# Crystals that contain molybdenum: mean nearest-neighbour distance, density and formation energy

This page collects calculated mean nearest-neighbour distance, density and formation energy for 14 crystals that contain molybdenum. The calculations were carried out in SevenNet at the SevenNet-l3i5 level.

| crystal | structure | mean nearest-neighbour distance (Å) | density (g/cm³) | formation energy (eV/atom) |
|---|---|---|---|---|
| ReMoSe2C2 | P2/m | 2.21 | 8.2 | 0.5407 |
| TaWMo2P4 | Pmm2 | 2.45 | 9.5 | -0.7464 |
| NbVMo | I4mm | 2.69 | 8.5 | -0.0804 |
| Fe2MoB4 | Immm | 1.94 | 7.1 | -0.4221 |
| Ta3Co2Mo | Fmm2 | 2.55 | 13.8 | -0.2311 |
| TiMoN | P3m1 | 2.09 | 7.3 | -0.8609 |
| NbVMoSi6 | P2 | 2.51 | 5.5 | -0.4826 |
| WMo3 | Immm | 2.75 | 12.2 | -0.0348 |
| W5Mo | Cmmm | 2.75 | 17.4 | -0.0153 |
| HfMoN2 | P-3m1 | 2.25 | 11.2 | -0.8856 |
| HfNbMo2 | P2/m | 2.76 | 10.9 | -0.0146 |
| WMo | CsCl type | 2.75 | 14.5 | -0.0390 |
| TiMoN2 | P4/mmm | 2.13 | 7.2 | -0.9525 |
| Cr2MoN3 | P-62c | 2.08 | 7.5 | -0.4580 |

In general, the density is higher where the mean nearest-neighbour distance is larger. NbVMoSi6 and Cr2MoN3 go against this. Although the mean nearest-neighbour distance of NbVMoSi6 (2.51 Å) is larger than that of Cr2MoN3 (2.08 Å), a lower density is obtained for NbVMoSi6: 5.5 g/cm³ against 7.5 g/cm³.

A nearly equal mean nearest-neighbour distance (2.75 Å and 2.76 Å) does not imply a similar density, as is seen for W5Mo and HfNbMo2, with 17.4 g/cm³ and 10.9 g/cm³. For HfNbMo2, a mean nearest-neighbour distance of 2.76 Å is calculated, which is the largest in the table. The smallest mean nearest-neighbour distance is that of Fe2MoB4, 1.94 Å.